### Crystals that contain potassium: refractive index and elastic constant C13

The table below lists the refractive index and elastic constant C13 of 11 crystals that contain potassium, all calculated with PBEsol in VASP.

| crystal | structure | long-wavelength refractive index | C13 (GPa) |
|---|---|---|---|
| KNbS3 | R3m | 3.56 | 37.42 |
| CsKNb2O6 | P4/mmm | 2.67 | 85.91 |
| K2TaNbO6 | P4/mmm | 2.45 | 77.37 |
| CsKMgSe2 | P-4m2 | 2.14 | 17.32 |
| KNa2AuO2 | I4mm | 1.84 | 35.26 |
| KNa2CuO2 | I4mm | 1.84 | 35.06 |
| KLi2AsO4 | I-42m | 1.69 | 35.07 |
| K3NaSe2O6 | P-3 | 1.66 | 12.23 |
| K2MgH2F2 | I4/mmm | 1.59 | 16.92 |
| K2Na3Cl5 | I4/mmm | 1.58 | 8.22 |
| KLuF4 | R-3m | 1.49 | 32.80 |

There is a general tendency in the table for the elastic constant C13 to be higher when the refractive index is higher. The trend does not hold for CsKMgSe2 and KLi2AsO4. With 2.14, CsKMgSe2 has the higher refractive index (against 1.69 for KLi2AsO4), but its elastic constant C13 is lower: 17.32 GPa against 35.07 GPa.

Another case of this kind is K3NaSe2O6 compared with KLuF4. Although the refractive index of K3NaSe2O6 (1.66) is higher than that of KLuF4 (1.49), the elastic constant C13 of K3NaSe2O6 (12.23 GPa) is lower than that of KLuF4 (32.80 GPa). The elastic constant C13 ranges from 8.22 GPa for K2Na3Cl5 to 85.91 GPa for CsKNb2O6. Taking the 3 crystals that contain niobium as one group and the rest as another, the mean elastic constant C13 comes to 66.90 GPa and 24.11 GPa.